We look at the longitudinal speed of sound, transverse speed of sound, shear modulus and mean nearest-neighbour distance of 10 elemental crystals. The numbers are calculated, not measured. The method is MACE-MPA-0, and the program is MACE.

| crystal | longitudinal speed of sound (km/s) | transverse speed of sound (km/s) | shear modulus (GPa) | mean nearest-neighbour distance (Å) |
|---|---|---|---|---|
| Sn (hcp) | 2.732 | 0.81 | 5 | 3.370 |
| Sn (fcc) | 2.909 | 1.02 | 7 | 3.387 |
| Hf (fcc) | 3.362 | 1.51 | 30 | 3.156 |
| Pm (fcc) | 2.969 | 1.76 | 22 | 3.656 |
| Pd (fcc) | 4.214 | 2.02 | 46 | 2.800 |
| Y (fcc) | 3.950 | 2.19 | 22 | 3.579 |
| Fe (fcc) | 4.269 | 2.90 | 76 | 2.442 |
| Al (P6_3/mmc) | 6.456 | 3.03 | 25 | 2.843 |
| Si (I4_1/amd) | 7.236 | 3.84 | 45 | 2.491 |
| Ru (fcc) | 7.131 | 4.24 | 215 | 2.708 |

A higher longitudinal speed of sound usually means a higher transverse speed of sound in this table. The link is a tendency, not an exact one. Compare Hf with Pm. The longitudinal speed of sound of Hf is higher, 3.362 km/s against 2.969 km/s. But the transverse speed of sound of Hf is lower, 1.51 km/s against 1.76 km/s. The highest transverse speed of sound in the table is that of Ru. The lowest is that of Sn (hcp).